Crystals that contain magnesium: calculated elastic constant C12 and formation energy

We calculated the elastic constant C12 and formation energy for 15 crystals that contain magnesium and collected the results in the table below. The method was PET-OMAD-S, and the program was UPET.

| crystal | C12 (GPa) | formation energy (eV/atom) |
|---|---|---|
| CsKMgS2 (P-4m2) | 32.0 | -0.88 |
| MgHg4Te4Se (R3m) | 35.0 | -0.27 |
| Mg3Ag2P2S (P4/mmm) | 55.4 | -0.52 |
| MgZn2TeSe2 (P3m1) | 37.3 | -0.73 |
| MgGa3Pt (I4mm) | 80.2 | -0.44 |
| LuMg6Sc (P-6m2) | 34.9 | -0.01 |
| Mg2AsH (P4/mmm) | 43.1 | -0.42 |
| La6MgIn (P4/mmm) | 27.9 | -0.25 |
| BaMg2AsP (P4mm) | 11.4 | -0.84 |
| MgCu2GeSe4 (I-4) | 51.4 | -0.46 |
| LiMgRhSn (F-43m) | 78.6 | -0.56 |
| SrMg2InSn (I4mm) | 27.3 | -0.41 |
| MgZnCu6 (P4/mmm) | 96.0 | -0.06 |
| Mg2PbSe2S (P-3m1) | 39.0 | -1.04 |
| Mg2CdPI2Cl (P4/mmm) | 33.1 | -0.75 |

In this set of crystals, the formation energy told us little about the elastic constant C12. We saw no clear pattern between them. Of all the crystals, MgZnCu6 had the highest elastic constant C12 (96.0 GPa), while BaMg2AsP had the lowest (11.4 GPa).